# Overview of Poisson's ratio, mean nearest-neighbour distance, shear modulus and transverse speed of sound in crystals of space group Pnma

We ran PET-OMAD-S calculations in UPET 0.3.1 for 10 crystals of space group Pnma, and the table shows the resulting Poisson's ratio, mean nearest-neighbour distance, shear modulus and transverse speed of sound.

| crystal | Poisson's ratio | mean nearest-neighbour distance (Å) | shear modulus (GPa) | transverse speed of sound (km/s) |
|---|---|---|---|---|
| TiSi | 0.23 | 2.466 | 96.7 | 4.72 |
| TiCoSi | 0.28 | 2.368 | 94.1 | 3.99 |
| Ta2C3 | 0.20 | 1.827 | 182.1 | 3.83 |
| Ta2P3 | 0.30 | 2.501 | 75.5 | 2.79 |
| SrH2 | 0.24 | 2.444 | 24.7 | 2.67 |
| BaZrS3 | 0.26 | 2.635 | 29.6 | 2.55 |
| Mg2Ge | 0.32 | 2.706 | 21.6 | 2.52 |
| Sc2PbTe4 | 0.28 | 2.921 | 21.2 | 1.81 |
| PbCl2 | 0.33 | 2.853 | 9.4 | 1.25 |
| PbBr2 | 0.36 | 2.976 | 6.1 | 0.95 |

The largest mean nearest-neighbour distance in this set belongs to PbBr2 (2.976 Å). The smallest belongs to Ta2C3 (1.827 Å). On the whole, shear modulus and mean nearest-neighbour distance move in opposite directions here: a higher shear modulus usually comes with a smaller mean nearest-neighbour distance. The trend does not hold for Ta2P3 and SrH2. Ta2P3 has a higher shear modulus than SrH2 (75.5 GPa and 24.7 GPa). Its mean nearest-neighbour distance of 2.501 Å is still larger than the 2.444 Å of SrH2.